For 7 point defects in crystals that contain selenium I have put together the change in volume per atom and distance to the site's neighbours below. None of these numbers are measured. They come from PBEsol calculations run in VASP 6.6.1.

| crystal | crystal structure | defect | change in volume (%) | mean distance to neighbours (Å) |
|---|---|---|---|---|
| SnPb4Se5 | R-3m | 25% Sb | -1.98 | 2.924 |
| Cd2SeS | P3m1 | Cu-doped, cell of 36 atoms | -1.99 | 2.366 |
| Al2CdSe4 | I-4 | Ga-doped, cell of 35 atoms | 0.06 | 2.423 |
| CdCu2SnSe4 | I-42m | In-doped, cell of 32 atoms | -0.19 | 2.597 |
| GaCuSe2 | I-42d | V-doped, cell of 32 atoms | -0.18 | 2.414 |
| Pb2TeSe | R-3m | Bi-doped, cell of 28 atoms | -0.10 | 3.072 |
| MgCd4Se4S | Imm2 | 25% As | -0.64 | 2.631 |

I could not find any clear connection between the distance to the site's neighbours and the change in volume per atom in these crystals. Among the 4 crystals that contain cadmium, the distance to the site's neighbours averages 2.504 Å, while the other crystals average 2.803 Å.